The table lists band gap and volume per atom for 10 crystals that contain nitrogen. All values were calculated with PBE+D3 in VASP 6.6.1.

| crystal | band gap (eV) | volume per atom (Å³) |
|---|---|---|
| Al3InN4 (Pm-3m) | 1.94 | 9.66 |
| AlN (wurtzite) | 4.18 | 10.49 |
| GaAlN2 (P-4m2) | 2.77 | 11.01 |
| GaN (wurtzite) | 1.82 | 11.57 |
| GaIn2N3 (P-3m1) | 0.34 | 11.71 |
| Al2PN (P-6m2) | 0.00 | 16.27 |
| SnH5CN2Cl3 (Amm2) | 1.61 | 16.44 |
| In6PN5 (P3m1) | 0.00 | 17.24 |
| SnH5CBr3N2 (Amm2) | 0.85 | 17.74 |
| SnH5CI3N2 (Amm2) | 0.56 | 20.98 |

Sorting by volume per atom brings out an inverse trend. A larger volume per atom generally means a smaller band gap. Against the trend, SnH5CBr3N2 has a larger volume per atom than Al2PN, 17.74 Å³ against 16.27 Å³, and a band gap that is larger, 0.85 eV against 0.00 eV. The same break shows for SnH5CN2Cl3 against GaIn2N3. With the larger volume per atom, 16.44 Å³ against 11.71 Å³, SnH5CN2Cl3 still has a band gap that is larger, 1.61 eV against 0.34 eV. Averaged over the 4 crystals that contain aluminium, the band gap comes to 2.22 eV. Over the others it comes to 0.86 eV.